# Crystals of space group P2_1 that contain platinum: lattice parameter a and lattice parameter b

Calculations with MACE-MPA-0 in MACE provide the lattice parameter a and lattice parameter b of the 8 crystals of space group P2_1 that contain platinum shown in the table below.

```
crystal    a (Å)  b (Å)
CoPtSi2   4.5629   4.63
Al2NiPt   4.7685   4.81
Al2CuPt   4.7746   4.88
Ni3PtSi4  5.2654   5.83
CoPtSiGe  4.5282   4.45
Al2CoPt   4.7446   4.77
FePtSiGe  4.6264   4.58
PdPtSiGe  5.7125   6.22
```

Crystals with a larger lattice parameter a tend, on the whole, to have a larger lattice parameter b as well. FePtSiGe departs from this tendency. Its lattice parameter a is larger than that of CoPtSi2 (4.6264 Å against 4.5629 Å), yet its lattice parameter b is smaller (4.58 Å against 4.63 Å). The 3 crystals that contain cobalt have a mean lattice parameter a of 4.6119 Å, compared with 5.0295 Å for the remainder.

Calculations such as these do not indicate whether all of the crystals can be made. Certain of them exist solely on paper.